# The electronic permittivity, lattice parameter c and band gap of crystals of space group I-4m2 that contain fluorine

We consider here 6 crystals of space group I-4m2 that contain fluorine, whose electronic permittivity, lattice parameter c and band gap were computed with PBE in the unnamed code and are listed in the table that follows.

```
crystal  electronic relative permittivity  c (Å)  band gap (eV)
RbGaF4                               1.95   3.91           5.39
KAlF4                                1.82   3.76           6.43
KGaF4                                1.95   3.69           5.25
KScF4                                2.05   3.49           6.13
KInF4                                2.12   3.46           4.02
NaGaF4                               2.02   3.31           4.65
```

The lattice parameter c is largest for RbGaF4, with 3.91 Å, and smallest for NaGaF4, with 3.31 Å. In most cases, the crystal with the higher electronic permittivity of a given pair is the one with the smaller lattice parameter c.

Compare RbGaF4 with KAlF4: the electronic permittivity is higher for RbGaF4 (1.95, against 1.82), whereas the lattice parameter c is larger (3.91 Å, against 3.76 Å). A steady rise in lattice parameter c is seen in the series NaGaF4 3.31 Å, KGaF4 3.69 Å, RbGaF4 3.91 Å, where only one element changes, moving down its group.